For 7 crystals of space group P6_3/mmc, we collect here the mean nearest-neighbour distance, minimum direct gap and formation energy as calculated with r2SCAN using GPAW 26.7.0.

```
crystal   mean nearest-neighbour distance (Å)  minimum direct gap (eV)  formation energy (eV/atom)
InI                                      3.42                      2.3                     -0.5469
K3P                                      3.29                      0.7                     -0.3534
BaH2                                     2.70                      3.2                     -0.6029
SrAl2As2                                 2.66                      1.2                     -0.8260
CdSe                                     2.65                      0.9                     -0.6575
MgMoN2                                   2.13                      1.8                     -1.0586
YAlO3                                    1.93                      4.7                     -3.5284
```

Looking down the table, the crystals with a higher formation energy mostly show a larger mean nearest-neighbour distance as well. K3P does not fit this tendency: its formation energy is higher than that of InI (-0.3534 eV/atom against -0.5469 eV/atom), yet its mean nearest-neighbour distance is smaller (3.29 Å against 3.42 Å). The mean nearest-neighbour distance spans from 1.93 Å for YAlO3 up to 3.42 Å for InI.